Crystals of space group P2_13: mean nearest-neighbour distance, elastic constant C44 and transverse speed of sound

This table holds calculated values for 13 crystals of space group P2_13. It gives their mean nearest-neighbour distance, elastic constant C44 and transverse speed of sound. PBEsol in VASP 6.6.1 was used.

```
crystal  mean nearest-neighbour distance (Å)  C44 (GPa)  transverse speed of sound (km/s)
RuSi                                   2.379      144.0                               3.6
TcSi                                   2.380      143.7                               3.8
CoSi                                   2.297      131.0                               4.3
CoGe                                   2.361       96.7                               3.1
AlCo                                   2.361       85.1                               3.9
IrSbS                                  2.461       80.7                               3.0
AlPt                                   2.596       77.9                               2.5
GaRh                                   2.506       75.3                               2.7
ZrSO                                   2.242       57.5                               3.3
NiAsSe                                 2.393       53.6                               2.9
PdSbS                                  2.511       32.1                               2.3
PtBiSe                                 2.650       31.8                               1.7
PdBiSe                                 2.641       27.0                               1.8
```

The transverse speed of sound and the mean nearest-neighbour distance tend to move in opposite directions. A higher transverse speed of sound mostly goes with a smaller mean nearest-neighbour distance. The tendency does not hold for TcSi and CoGe. The transverse speed of sound of TcSi is higher (3.8 km/s, against 3.1 km/s for CoGe). Its mean nearest-neighbour distance is larger (2.380 Å, against 2.361 Å). The mean nearest-neighbour distance is largest for PtBiSe (2.650 Å) and smallest for ZrSO (2.242 Å).